Calculated volume per atom, formation energy and density of crystals that contain nickel

Listed below are the volume per atom, formation energy and density of 10 crystals that contain nickel. All values were obtained from MACE-MPA-0 calculations in MACE.

| crystal | structure | volume per atom (Å³) | formation energy (eV/atom) | density (g/cm³) |
|---|---|---|---|---|
| Ni3Au | Imm2 | 12.8 | 0.159 | 12.103 |
| NiCuRu | I4mm | 12.3 | 0.158 | 10.071 |
| Co2NiCu2 | R3m | 11.3 | 0.018 | 8.896 |
| NiCu5 | P-6m2 | 11.8 | 0.012 | 8.828 |
| FeCoNi2 | Pmmm | 11.2 | -0.041 | 8.597 |
| LaGaNi4 | P-6m2 | 15.0 | -0.418 | 8.196 |
| Fe6Ni2As3P | Pm | 12.2 | -0.205 | 8.017 |
| YCo4Ni | P-6m2 | 13.8 | -0.138 | 7.683 |
| Zr2NiP | P2_1/m | 16.6 | -1.008 | 6.796 |
| TiNi | P4/nmm | 13.6 | -0.330 | 6.492 |

In general, the formation energy is higher where the density is higher. Compared with YCo4Ni, LaGaNi4 has a higher density (8.196 g/cm³ against 7.683 g/cm³) and nevertheless a lower formation energy (-0.418 eV/atom against -0.138 eV/atom).

The 3 crystals that contain copper have a mean formation energy of 0.063 eV/atom, compared with -0.283 eV/atom for the others. The formation energy ranges from -1.008 eV/atom for Zr2NiP to 0.159 eV/atom for Ni3Au.